### Results for crystals that contain oxygen: band gap and effective electron mass

I ran PBE+D3(BJ) calculations in CP2K for 13 crystals that contain oxygen, and the table gives their band gap and effective electron mass. The geometries come from a prior relaxation carried out with PBE. The mean atomic mass in the table is not a result of the calculations. It follows from the formula of each crystal.

| crystal | structure | mean atomic mass (u) | band gap (eV) | electron mass (mₑ) |
|---|---|---|---|---|
| CaCO3 | Pnma | 20.0 | 4.71 | 1.40 |
| Li2Al2Si3GeO12 | P1 | 20.8 | 4.49 | 0.52 |
| Na7AgB4O10 | P1 | 21.5 | 2.69 | 0.56 |
| LiAlSiGeO6 | C2 | 23.1 | 4.00 | 0.47 |
| Al4Si2GeSnO14 | Cm | 26.3 | 2.93 | 0.44 |
| Al3InO6 | R3 | 29.2 | 3.47 | 0.35 |
| SiGe3N4O2 | P1 | 33.4 | 3.10 | 0.37 |
| AlIn3O6 | R3 | 46.7 | 1.52 | 0.19 |
| LuGa3O6 | Cm | 48.0 | 2.07 | 0.26 |
| Cu7AgO4 | R-3m | 51.4 | 0.33 | 1.10 |
| Lu4AlGa3O12 | R3 | 56.4 | 3.03 | 0.34 |
| In2CdO4 | spinel | 58.0 | 0.91 | 0.15 |
| RbBiO2 | R-3m | 81.6 | 0.77 | 0.34 |

Crystals with a larger effective electron mass mostly have a lower mean atomic mass. Cu7AgO4 does not follow this: its effective electron mass is larger than that of Al4Si2GeSnO14 (1.10 mₑ against 0.44 mₑ), yet its mean atomic mass is higher (51.4 u against 26.3 u). At the top of the effective electron mass range is CaCO3 with 1.40 mₑ, and at the bottom is In2CdO4 with 0.15 mₑ.

I expect the band gaps from PBE+D3(BJ) to be smaller than measured ones, as is usual for this method. Whether each of these crystals can actually be made is not something these calculations show, and some exist only on paper.